Computed values for crystals that contain germanium: minimum direct gaps

Here we list 9 crystals that contain germanium together with their minimum direct gaps. The values are results of PBE calculations that we run in GPAW 26.7.0 with local orbitals. Before these calculations, each structure was relaxed with r2SCAN. The mean atomic mass is not a calculated result. It follows directly from the formula.

```json
[
  {"crystal": "Si2GeO6", "structure": "C222", "minimum direct gap (eV)": 4.841, "mean atomic mass (u)": 25.0},
  {"crystal": "Y2SiGeO7", "structure": "Cm", "minimum direct gap (eV)": 4.540, "mean atomic mass (u)": 35.5},
  {"crystal": "GeC", "structure": "zinc blende", "minimum direct gap (eV)": 3.534, "mean atomic mass (u)": 42.3},
  {"crystal": "SiGe2", "structure": "P3m1", "minimum direct gap (eV)": 0.796, "mean atomic mass (u)": 57.8},
  {"crystal": "Ru2Ge3", "structure": "P-4c2", "minimum direct gap (eV)": 0.336, "mean atomic mass (u)": 84.0},
  {"crystal": "Si7Ge3", "structure": "Imm2", "minimum direct gap (eV)": 0.908, "mean atomic mass (u)": 41.4},
  {"crystal": "Si3Ge", "structure": "Pmn2_1", "minimum direct gap (eV)": 0.516, "mean atomic mass (u)": 39.2},
  {"crystal": "Os2Ge3", "structure": "P-4c2", "minimum direct gap (eV)": 0.874, "mean atomic mass (u)": 119.7},
  {"crystal": "Si3Ge", "structure": "R3m", "minimum direct gap (eV)": 1.192, "mean atomic mass (u)": 39.2}
]
```

The minimum direct gap and the mean atomic mass tend to move in opposite directions in this table. A crystal with a larger minimum direct gap will most often have a lower mean atomic mass. A few may break the pattern. Not every pair follows the trend. For GeC the minimum direct gap is 3.534 eV and the mean atomic mass is 42.3 u. For Si3Ge (Pmn2_1) they are 0.516 eV and 39.2 u. So GeC has the larger minimum direct gap, but its mean atomic mass is higher. For Si2GeO6 the minimum direct gap is 4.841 eV. No crystal in the table goes above that. For Ru2Ge3 it is 0.336 eV, and none goes below.